For 10 films with (11-20) faces that contain arsenic, the table lists mean nearest-neighbour distance, surface energy and electron affinity. These are calculated values, obtained with PBE in VASP 6.6.1.

| crystal | crystal structure | film | mean nearest-neighbour distance (Å) | surface energy (J/m²) | electron affinity (eV) |
|---|---|---|---|---|---|
| SrZn2As2(11-20) | P-3m1 | 4.3 Å | 2.599 | 0.5 | 2.890 |
| Al3Ga2As5(11-20) | R3m | 4.1 Å | 2.420 | 0.5 | 3.667 |
| Al4InAs2P3(11-20) | R3m | 4.0 Å | 2.357 | 0.6 | 3.682 |
| Al4GaAs5(11-20) | R3m | 4.1 Å | 2.418 | 0.5 | 3.690 |
| AlGa2In2As5(11-20) | R3m | 8.4 Å | 2.524 | 0.5 | 3.958 |
| AlIn4As3P2(11-20) | R3m | 8.5 Å | 2.543 | 0.5 | 3.998 |
| B2SbAs(11-20) | R3m | 3.6 Å | 2.046 | 0.8 | 4.071 |
| AlGaAsN(11-20) | R3m | 5.3 Å | 2.040 | 0.4 | 4.236 |
| Al2AsP(11-20) | R3m | 9.9 Å | 2.394 | 0.8 | 4.578 |
| PbSbAsO6(11-20) | P312 | 7.8 Å | 1.916 | 0.8 | 4.743 |

On the whole, crystals with a larger mean nearest-neighbour distance have a smaller electron affinity, though not without exceptions. The trend breaks down for AlIn4As3P2(11-20) and Al4InAs2P3(11-20). Although AlIn4As3P2(11-20) has the larger mean nearest-neighbour distance of the two (2.543 Å and 2.357 Å), its electron affinity is larger than that of Al4InAs2P3(11-20) (3.998 eV and 3.682 eV).